Calculated distance to the site's neighbours, change in volume per atom and density of states near the Fermi level of point defects in crystals that contain nickel

All values in the table are calculated. They cover the distance to the site's neighbours, change in volume per atom and density of states near the Fermi level of 18 point defects in crystals that contain nickel and come from LDA runs in CP2K 2026.2.

| crystal | crystal structure | defect | mean distance to neighbours (Å) | change in volume (%) | DOS within 0.4 eV of the Fermi level (states/eV per atom) |
|---|---|---|---|---|---|
| Co3NiSi8 | Pm-3m | 12.5% As | 2.34 | 2.8 | 0.2 |
| CoNi3Si8 | Pm-3m | 12.5% As | 2.38 | 3.7 | 0.3 |
| NiSi2 | I4/mmm | Al-doped, −0.75% biaxial strain in the (001) plane, cell of 24 atoms | 2.44 | 3.3 | 0.3 |
| Co2NiSi6 | P-3m1 | 16.7% In | 2.56 | 9.7 | 0.3 |
| CoNiSi4 | R-3m | 25% As | 2.58 | 6.7 | 0.3 |
| TiCoNiSi6 | P3m1 | 16.7% Ga | 2.56 | 2.5 | 0.3 |
| Al5Ni2 | I4/mmm | 20% Zn | 2.49 | -1.3 | 0.4 |
| NiSi | P2_13 | 12.5% Sn | 2.55 | 5.7 | 0.4 |
| Al2CoNi4Si3 | Amm2 | 12.5% Ag | 2.65 | 4.9 | 0.4 |
| AlNi | CsCl type | Sb-doped, cell of 32 atoms | 2.53 | 2.4 | 0.4 |
| Al2Ni | CdI2 type | Ge-doped, cell of 27 atoms | 2.42 | 0.2 | 0.4 |
| Co2NiS4 | spinel | Cu-doped, cell of 28 atoms | 2.19 | 1.2 | 0.5 |
| Ti3NiSi4 | Pm | 6.25% Ge | 2.59 | 0.4 | 0.5 |
| NiS | NiAs type | 8.33% P, −1.5% biaxial strain in the (0001) plane | 2.25 | -0.2 | 0.6 |
| Ni2B | I4/mcm | 12.5% Ga | 2.26 | 5.2 | 0.7 |
| AlNi3 | Cu3Au type | 25% Ge | 2.46 | 0.2 | 0.9 |
| LaNi5 | P6/mmm | 10% Zn | 2.41 | 2.0 | 1.0 |
| Zr2Ni | I4/mcm | 12.5% Cu, +1.2% biaxial strain in the (001) plane | 2.70 | 0.2 | 1.1 |

Knowing the change in volume per atom of a crystal here says little about its distance to the site's neighbours.